Films with (001) faces that contain tellurium: surface energy and density of states near the Fermi level

The table holds calculated surface energy and density of states near the Fermi level. It covers 14 films with (001) faces that contain tellurium. The calculations used PBEsol in GPAW.

| crystal | crystal structure | film | surface energy (J/m²) | DOS within 0.2 eV of the Fermi level (states/eV per atom) |
|---|---|---|---|---|
| Nb5Te4(001) | I4/m | 7.3 Å | 1.265 | 0.620 |
| Rh3Te4(001) | C2/m | 11.8 Å | 1.152 | 0.671 |
| FeTe2(001) | Pnnm | 9.6 Å | 1.124 | 0.589 |
| RhTe2(001) | Pa-3 | 9.6 Å | 0.588 | 0.492 |
| CoCuTe4(001) | P2_1/c | 12.7 Å | 0.529 | 0.588 |
| MnTe2(001) | Pa-3 | 6.3 Å | 0.499 | 0.589 |
| TaTeS(001) | I-4m2 | 5.2 Å | 0.477 | 0.476 |
| LaTe(001) | rock salt | 6.4 Å | 0.422 | 0.531 |
| CrGeTe2(001) | Pnnm | 4.0 Å | 0.336 | 0.306 |
| SnTe2(001) | Pa-3 | 3.7 Å | 0.305 | 0.129 |
| ReTe2(001) | Pa-3 | 6.5 Å | 0.283 | 0.535 |
| SbTe2I(001) | Pmma | 5.7 Å | 0.278 | 0.354 |
| MgNiTe4(001) | P2_1/c | 6.7 Å | 0.259 | 0.345 |
| TeSe(001) | P4/mmm | 9.4 Å | 0.204 | 0.562 |

Nb5Te4(001) has the highest surface energy in the table, 1.265 J/m². TeSe(001) has the lowest surface energy, 0.204 J/m². As a rule, the density of states near the Fermi level is higher where the surface energy is higher. The rule is not strict. Compare CrGeTe2(001) and TeSe(001). The surface energy of CrGeTe2(001) is higher: 0.336 J/m² against 0.204 J/m². But its density of states near the Fermi level is lower: 0.306 states/eV per atom against 0.562 states/eV per atom.